## Calculated bulk modulus, transverse speed of sound, minimum optical phonon frequency and density of crystals of space group Pmn2_1

Calculated with PET-MAD-S 1.6 in UPET, the bulk modulus, transverse speed of sound, minimum optical phonon frequency and density of 11 crystals of space group Pmn2_1 are collected in the table below.

\begin{tabular}{lrrrr}
\hline
crystal & bulk modulus (GPa) & transverse speed of sound (km/s) & min. optical phonon at Γ (cm⁻¹) & density (g/cm³) \\
\hline
Ga2AsCl & 30 & 1.831 & 46.2 & 3.887 \\
ZnAg2SnS4 & 57 & 1.772 & 27.5 & 4.761 \\
ZrTiSi2 & 132 & 4.274 & 154.2 & 4.983 \\
In2TeS & 26 & 1.734 & 33.2 & 5.514 \\
MoTeSe & 95 & 2.997 & 106.9 & 7.703 \\
OsSbP & 148 & 3.360 & 101.8 & 10.401 \\
IrTeSe & 107 & 2.142 & 85.5 & 10.052 \\
CuInS2 & 64 & 2.160 & 50.7 & 4.729 \\
OsTeSe & 127 & 2.936 & 106.4 & 10.450 \\
ZrTiSn2 & 97 & 2.601 & 60.7 & 7.176 \\
IrSbS & 127 & 2.833 & 98.8 & 9.822 \\
\hline
\end{tabular}

The transverse speed of sound and the minimum optical phonon frequency tend to rise together: crystals with a higher transverse speed of sound mostly show a higher minimum optical phonon frequency. Compare ZnAg2SnS4 and In2TeS. Although the transverse speed of sound of ZnAg2SnS4 is higher (1.772 km/s against 1.734 km/s), its minimum optical phonon frequency (27.5 cm⁻¹) is lower than the 33.2 cm⁻¹ of In2TeS.